## Work function and density of states near the Fermi level of films that contain vanadium

We consider 12 films that contain vanadium. Their work function and density of states near the Fermi level were calculated with VASP at the PBE level and are listed below. All structures were first relaxed with PBEsol, and the calculations were then performed on them.

```json
[
  {"crystal": "VGe2Sb(11-20)", "crystal structure": "R3m", "film": "5.4 Å", "work function (eV)": 4.214, "DOS within 0.2 eV of the Fermi level (states/eV per atom)": 0.496},
  {"crystal": "VN(11-20)", "crystal structure": "WC type", "film": "6.8 Å", "work function (eV)": 4.074, "DOS within 0.2 eV of the Fermi level (states/eV per atom)": 0.664},
  {"crystal": "VSi2(0001)", "crystal structure": "P6_222", "film": "4.2 Å", "work function (eV)": 4.334, "DOS within 0.2 eV of the Fermi level (states/eV per atom)": 0.803},
  {"crystal": "VReSi4(100)", "crystal structure": "–", "film": "8 Å, Si at the surface", "work function (eV)": 4.465, "DOS within 0.2 eV of the Fermi level (states/eV per atom)": 0.664},
  {"crystal": "VAl(11-20)", "crystal structure": "WC type", "film": "6.8 Å", "work function (eV)": 3.998, "DOS within 0.2 eV of the Fermi level (states/eV per atom)": 1.068},
  {"crystal": "Nb2V2CN3(100)", "crystal structure": "Imm2", "film": "7.2 Å", "work function (eV)": 4.039, "DOS within 0.2 eV of the Fermi level (states/eV per atom)": 0.679},
  {"crystal": "V2N(110)", "crystal structure": "I4_1/amd", "film": "5.6 Å", "work function (eV)": 3.586, "DOS within 0.2 eV of the Fermi level (states/eV per atom)": 1.050},
  {"crystal": "VO2(001)", "crystal structure": "P4_2/mnm", "film": "7.0 Å", "work function (eV)": 4.702, "DOS within 0.2 eV of the Fermi level (states/eV per atom)": 0.447},
  {"crystal": "NbVN2(100)", "crystal structure": "Imm2", "film": "8.5 Å", "work function (eV)": 4.048, "DOS within 0.2 eV of the Fermi level (states/eV per atom)": 0.662},
  {"crystal": "VP(10-10)", "crystal structure": "NiAs type", "film": "10.7 Å", "work function (eV)": 4.743, "DOS within 0.2 eV of the Fermi level (states/eV per atom)": 0.887},
  {"crystal": "VS2(100)", "crystal structure": "rutile", "film": "8.5 Å", "work function (eV)": 5.663, "DOS within 0.2 eV of the Fermi level (states/eV per atom)": 0.937},
  {"crystal": "TaVC(11-20)", "crystal structure": "P3m1", "film": "7.5 Å", "work function (eV)": 3.565, "DOS within 0.2 eV of the Fermi level (states/eV per atom)": 0.781}
]
```

Sorting the crystals by density of states near the Fermi level gives no recognizable order in the work function. The density of states near the Fermi level is highest for VAl(11-20), at 1.068 states/eV per atom, and lowest for VO2(001), at 0.447 states/eV per atom.